Calculated mean nearest-neighbour distance and density for crystals of three elements

Calculations with LDA in the unnamed plane-wave code supplied the mean nearest-neighbour distance and density shown for the 11 crystals of three elements in this table. Mean atomic masses are listed for reference. They follow from the formulas rather than from the calculations.

| crystal | structure | mean atomic mass (u) | mean nearest-neighbour distance (Å) | density (g/cm³) |
|---|---|---|---|---|
| Hf3NbC4 | Pm-3m | 84.6 | 2.2667 | 12.1 |
| TaGeC2 | P3m1 | 69.4 | 2.0050 | 9.1 |
| LaMn2Ge | R-3m | 80.4 | 2.4359 | 7.3 |
| TaVSi4 | P6_222 | 57.4 | 2.5088 | 7.2 |
| Zn6As3P | R-3m | 64.8 | 2.4340 | 5.8 |
| CoRuSi4 | P4/mmm | 45.4 | 2.3013 | 5.7 |
| GaAlSb2 | Cm | 85.1 | 2.6240 | 5.0 |
| Al3GaO6 | R3 | 24.7 | 1.8550 | 4.8 |
| CaMoO4 | I4_1/a | 33.3 | 1.8721 | 4.6 |
| MgSnO2 | P4mm | 43.8 | 2.0233 | 4.3 |
| CuSiO3 | Pmn2_1 | 27.9 | 1.6461 | 4.0 |

As a rule, though with exceptions, a crystal whose mean atomic mass is higher also has a higher density. Not every pair follows it, however. For GaAlSb2 the mean atomic mass is 85.1 u and for TaGeC2 it is 69.4 u, so GaAlSb2 has the higher mean atomic mass, but its density of 5.0 g/cm³ is lower than the 9.1 g/cm³ found for TaGeC2. The lower density of GaAlSb2 follows from its atoms taking up more room than those of TaGeC2, 28.049 Å³ against 12.719 Å³ per atom, which outweighs their greater mass. The same pattern is broken again by MgSnO2 and Al3GaO6. Here MgSnO2 shows the higher mean atomic mass (43.8 u, while Al3GaO6 has 24.7 u), and still the density of MgSnO2, 4.3 g/cm³, is lower than the 4.8 g/cm³ of Al3GaO6. The atoms of MgSnO2 are heavier than those of Al3GaO6, yet MgSnO2 is less dense. The explanation is the volume per atom, which is 16.824 Å³ for MgSnO2 and only 8.586 Å³ for Al3GaO6. The crystals Hf3NbC4 and GaAlSb2 have nearly the same mean atomic mass, 84.6 u and 85.1 u, but their density differs clearly, at 12.1 g/cm³ and 5.0 g/cm³. LDA usually gives volumes slightly smaller than measured, and so densities slightly too high.